# Calculated elastic constant C11, elastic constant C12, density of states near the Fermi level and formation energy of crystals that contain cobalt

The table below lists 6 crystals that contain cobalt with their elastic constant C11, elastic constant C12, density of states near the Fermi level and formation energy, all calculated with PBEsol in the unnamed code.

| crystal | structure | C11 (GPa) | C12 (GPa) | DOS within 0.2 eV of the Fermi level (states/eV per atom) | formation energy (eV/atom) |
|---|---|---|---|---|---|
| Al4CoNiRu2 | I4/mmm | 364.3 | 82.40 | 0.5 | −0.649 |
| CoSi2 | fluorite | 262.0 | 160.75 | 0.3 | −0.580 |
| AlCoCuRu | P4mm | 238.6 | 181.74 | 1.2 | −0.074 |
| Al2Co | antifluorite | 203.6 | 85.79 | 0.6 | −0.279 |
| CoCu | CsCl type | 196.1 | 200.74 | 0.8 | 0.271 |
| CoGe2 | fluorite | 192.3 | 114.31 | 0.4 | −0.210 |

The highest elastic constant C12 in the table belongs to CoCu (200.74 GPa), and the lowest to Al4CoNiRu2 (82.40 GPa). On the whole, the elastic constant C12 goes up with the formation energy: where the formation energy is higher, the elastic constant C12 is mostly higher too.

For Al2Co against CoSi2 it works the other way: the higher formation energy belongs to Al2Co (−0.279 eV/atom against −0.580 eV/atom), but the elastic constant C12 of Al2Co is lower (85.79 GPa against 160.75 GPa). The 3 crystals that contain aluminium have a mean elastic constant C12 of 116.64 GPa, compared with 158.60 GPa for the others.